## Calculated minimum optical phonon frequency and bulk modulus of crystals of space group C2/m

Calculations with MACE-MPA-0 in MACE 0.3.16 supply the minimum optical phonon frequency and bulk modulus of the 9 crystals of space group C2/m shown below.

```
crystal       min. optical phonon at Γ (cm⁻¹)  bulk modulus (GPa)
CoPt                                       77                 236
Zr2NbMoC4                                  71                 313
NbCo4Mo                                    40                 195
Pb6C5                                      44                  71
Co3Ir2Si10                                 42                 178
SiGe3Sn2N8                                115                 191
W2Mo5                                     142                 327
Mn2Co4NiPdO8                              -52                 145
BaAu2PbO4                                  39                  46
```

Crystals with a higher minimum optical phonon frequency tend, on the whole, to have a higher bulk modulus as well. An exception is found in Pb6C5 and NbCo4Mo. The minimum optical phonon frequency of Pb6C5 is higher (44 cm⁻¹ against 40 cm⁻¹), but its bulk modulus, at 71 GPa, is lower than that of NbCo4Mo, at 195 GPa. The same irregularity appears in the comparison of SiGe3Sn2N8 with Zr2NbMoC4. Here the minimum optical phonon frequency of SiGe3Sn2N8 (115 cm⁻¹) is higher than that of Zr2NbMoC4 (71 cm⁻¹), and yet the bulk modulus of SiGe3Sn2N8 is lower, 191 GPa against 313 GPa.

By convention, an imaginary phonon frequency is reported in the table as a negative value. A structure that shows one is not stable in this form.